The table lists the band gap and effective electron mass of 8 crystals of space group I4mm, which we calculate with PBE in VASP. The formula alone fixes the mean atomic mass, so the calculations do not affect it.

```
crystal        mean atomic mass (u)  band gap (eV)  electron mass (mₑ)
MgPb4Se4S                       120            0.7                0.24
Na6PbO5                          35            1.1                0.32
HfWO5                            63            1.6                0.46
K2La2ZrSn3O12                    50            2.5                0.38
Ba4ZrHf2TiO12                    62            2.6                0.75
KLi2AuO2                         47            2.7                1.14
SrHf2PbO6                        75            3.4                0.42
Y4BrCl3O4                        50            4.9                0.65
```

A larger band gap tends to go with a larger effective electron mass in this set. One exception involves SrHf2PbO6 and Ba4ZrHf2TiO12. The band gap of SrHf2PbO6 is larger (3.4 eV against 2.6 eV), but its effective electron mass is smaller (0.42 mₑ against 0.75 mₑ). KLi2AuO2 shows the largest effective electron mass in the table (1.14 mₑ), while MgPb4Se4S shows the smallest (0.24 mₑ). The mean effective electron mass reaches 0.33 mₑ among the 3 crystals that contain lead and 0.68 mₑ among the rest.

PBE usually gives band gaps smaller than those found in measurements. Such calculations cannot settle whether each crystal here can be made, and a few of them exist only on paper.